A table of longitudinal speed of sound, linear thermal expansion coefficient at 300 K, Young's modulus and basal-plane product of resistivity and mean free path for crystals of space group P-3m1

We calculated the longitudinal speed of sound, linear thermal expansion coefficient at 300 K, Young's modulus and basal-plane product of resistivity and mean free path of 9 crystals of space group P-3m1 with PBEsol, using VASP, and collected the results in the table.

| crystal | longitudinal speed of sound (km/s) | linear thermal expansion at 300 K (×10⁻⁶/K) | Young's modulus (GPa) | basal-plane product of resistivity and mean free path (×10⁻¹⁶ Ω m²) |
|---|---|---|---|---|
| RhRu | 6.45 | 6.5 | 398.22 | 4.440 |
| ZrTaN2 | 7.10 | 6.4 | 479.95 | 7.890 |
| HfTaN2 | 6.36 | 6.5 | 509.71 | 7.978 |
| TiAl | 7.12 | 10.4 | 158.19 | 8.375 |
| Hf2TiC2N | 6.99 | 5.6 | 483.43 | 12.383 |
| In3Pd2 | 4.24 | 13.9 | 120.35 | 13.043 |
| Ga3Pt2 | 4.17 | 11.9 | 122.57 | 14.442 |
| Hf2TiC3 | 6.88 | 5.5 | 449.52 | 26.259 |
| SrAl2Si2 | 6.21 | 10.7 | 96.54 | 47.578 |

- Crystals with a higher Young's modulus mostly have a smaller linear thermal expansion coefficient at 300 K.
- An exception is HfTaN2: its Young's modulus is higher than that of Hf2TiC3 (509.71 GPa against 449.52 GPa), yet its linear thermal expansion coefficient at 300 K is larger (6.5 ×10⁻⁶/K against 5.5 ×10⁻⁶/K).
- The linear thermal expansion coefficient at 300 K ranges from 5.5 ×10⁻⁶/K for Hf2TiC3 up to 13.9 ×10⁻⁶/K for In3Pd2.